Crystals that contain sulfur: band gap, elastic constant C11 and bulk modulus

For 10 crystals that contain sulfur we tabulate the band gap, elastic constant C11 and bulk modulus. These are computed results, obtained with PBEsol using the unnamed code.

<table>
<tr><th>crystal</th><th>structure</th><th>band gap (eV)</th><th>C11 (GPa)</th><th>bulk modulus (GPa)</th></tr>
<tr><td>HfGeS4</td><td>I4_1/a</td><td>0.000</td><td>178.0</td><td>102.39</td></tr>
<tr><td>HfZnCu2S4</td><td>I-42m</td><td>1.232</td><td>102.3</td><td>85.14</td></tr>
<tr><td>Mg4CdSe2S3</td><td>R3m</td><td>2.055</td><td>78.3</td><td>53.87</td></tr>
<tr><td>Zn6Te3SeS2</td><td>P31m</td><td>0.324</td><td>95.1</td><td>58.56</td></tr>
<tr><td>MgCdS2</td><td>P-3m1</td><td>1.359</td><td>123.0</td><td>79.48</td></tr>
<tr><td>SnSF2</td><td>P4/mmm</td><td>0.000</td><td>178.4</td><td>60.00</td></tr>
<tr><td>Ba2MgS3</td><td>P-3m1</td><td>1.865</td><td>72.4</td><td>52.77</td></tr>
<tr><td>Al2S3</td><td>R-3c</td><td>2.386</td><td>183.4</td><td>102.76</td></tr>
<tr><td>Al2CuAgS4</td><td>I-4</td><td>1.628</td><td>106.3</td><td>82.80</td></tr>
<tr><td>Ni2SeS</td><td>P-6m2</td><td>0.000</td><td>191.9</td><td>147.58</td></tr>
</table>

For the elastic constant C11, the extremes are Ni2SeS (191.9 GPa) and Ba2MgS3 (72.4 GPa), the former being the highest and the latter the lowest. The bulk modulus and the elastic constant C11 tend to rise together: a higher bulk modulus mostly goes with a higher elastic constant C11. One case running against this is HfZnCu2S4, whose bulk modulus (85.14 GPa) exceeds that of SnSF2 (60.00 GPa) while its elastic constant C11 (102.3 GPa) is lower than that of SnSF2 (178.4 GPa). Averaged over the 3 crystals that contain magnesium, the elastic constant C11 is 91.2 GPa. For the remaining crystals it is 147.9 GPa. Measured band gaps are usually larger than those obtained with PBEsol.